## Volume per atom and formation energy of crystals of space group R-3m

This table brings together 9 crystals of space group R-3m and their volume per atom and formation energy. The numbers come from PET-MAD-S 1.6 calculations run in UPET. We did not calculate the mean atomic mass. It is simply worked out from the chemical formula.

```
crystal    mean atomic mass (u)  volume per atom (Å³)  formation energy (eV/atom)
Pb2TeS                   143.51                 30.77                      −0.590
Zr4HfSe10                 88.87                 22.35                      −1.246
AgSbS2                    73.44                 21.32                      −0.217
Ge3N2                     49.18                 12.82                       0.616
Li7Ag2N3                  25.53                 11.58                      −0.303
Ta3WC4                    96.84                 10.90                      −0.493
Sc4GaN5                   31.96                 10.87                      −1.816
Li2Pd3SN8                 34.09                 10.51                       0.865
LiHF2                     11.49                  8.33                      −2.464
```

In this table, the mean atomic mass and the formation energy show no clear relation to each other. If we split the table, the 3 crystals that contain sulfur come to a mean formation energy of 0.019 eV/atom, against −0.951 eV/atom for all others.